Calculated ionisation energy, band gap and electron affinity of films with (0001) faces that contain oxygen

For 7 films with (0001) faces that contain oxygen, the ionisation energy, band gap and electron affinity were calculated with r2SCAN+rVV10 in VASP 6.6.1 and are given in the table. All crystal structures had previously been relaxed using PBE.

\begin{tabular}{lrrrrr}
\hline
crystal & crystal structure & film & ionisation energy (eV) & band gap (eV) & electron affinity (eV) \\
\hline
Al2O3(0001) & R-3c & 13.1 Å & 6.880 & 5.482 & 1.40 \\
MgSiO3(0001) & R-3 & 9.1 Å & 5.491 & 4.696 & 0.80 \\
La2O3(0001) & P-3m1 & 6.2 Å & 5.882 & 4.356 & 1.53 \\
SiO2(0001) & P3\_221 & 9.2 Å & 8.759 & 4.034 & 4.72 \\
GeO2(0001) & P3\_121 & 9.6 Å & 8.713 & 3.880 & 4.83 \\
SnO2(0001) & P3\_221 & 10.6 Å & 7.829 & 2.121 & 5.71 \\
In2O3(0001) & R-3c & 7.4 Å & 6.886 & 1.997 & 4.89 \\
\hline
\end{tabular}

The band gap tends to fall as the electron affinity rises across the table. Compared with MgSiO3(0001), Al2O3(0001) goes against the tendency. Its electron affinity is larger (1.40 eV against 0.80 eV), but its band gap is larger (5.482 eV against 4.696 eV).